Each of the 9 crystals of space group P2_1/m below was calculated with PBEsol in VASP, and the table gives the resulting volume per atom, density and formation energy.

| crystal | volume per atom (Å³) | density (g/cm³) | formation energy (eV/atom) |
|---|---|---|---|
| MgGe3O4 | 13.0 | 4.873 | -1.5084 |
| HfTiSi2 | 15.7 | 7.482 | -0.8562 |
| NiPt3Si4 | 14.1 | 11.106 | -0.6968 |
| PdPtTe2 | 22.2 | 10.393 | -0.3212 |
| LuScBiP | 22.9 | 8.336 | -1.1215 |
| CoNiPd2Si4 | 12.6 | 7.294 | -0.5401 |
| HfTaNbN3 | 10.8 | 12.648 | -1.4665 |
| MoTeO6 | 13.7 | 4.850 | -1.3916 |
| VCo2PdSi2 | 11.9 | 7.677 | -0.6054 |

The density is highest for HfTaNbN3 (12.648 g/cm³) and lowest for MoTeO6 (4.850 g/cm³). The formation energies do not follow the densities in any clear way in these data.